Crystals that contain carbon, band gap and effective electron mass

This entry lists 8 crystals that contain carbon together with their band gap and effective electron mass, which I obtained from PBEsol calculations in CP2K 2026.2. I used structures relaxed with r2SCAN+D3(BJ) as input for these calculations.

<table>
<tr><th>crystal</th><th>structure</th><th>band gap (eV)</th><th>electron mass (mₑ)</th></tr>
<tr><td>Te2C</td><td>Pnma</td><td>0.662</td><td>0.8</td></tr>
<tr><td>PtH12C12N2Cl4</td><td>P-1</td><td>0.828</td><td>0.9</td></tr>
<tr><td>NiH12C12N2Cl4</td><td>P-1</td><td>0.572</td><td>1.0</td></tr>
<tr><td>CO2</td><td>Pnma</td><td>6.798</td><td>0.8</td></tr>
<tr><td>PH2C8OF3</td><td>P-1</td><td>1.427</td><td>3.3</td></tr>
<tr><td>PdH12C12N2Cl4</td><td>P-1</td><td>1.084</td><td>1.0</td></tr>
<tr><td>PH2SeC8F3</td><td>P-1</td><td>1.348</td><td>3.8</td></tr>
<tr><td>Se2C</td><td>Pnma</td><td>1.946</td><td>1.2</td></tr>
</table>

There is no clear tendency linking the effective electron mass to the band gap among these crystals. For the 5 entries that contain hydrogen, the mean band gap comes to 1.052 eV, compared with 3.135 eV for all others. The band gap ranges from 0.572 eV for NiH12C12N2Cl4 to 6.798 eV for CO2.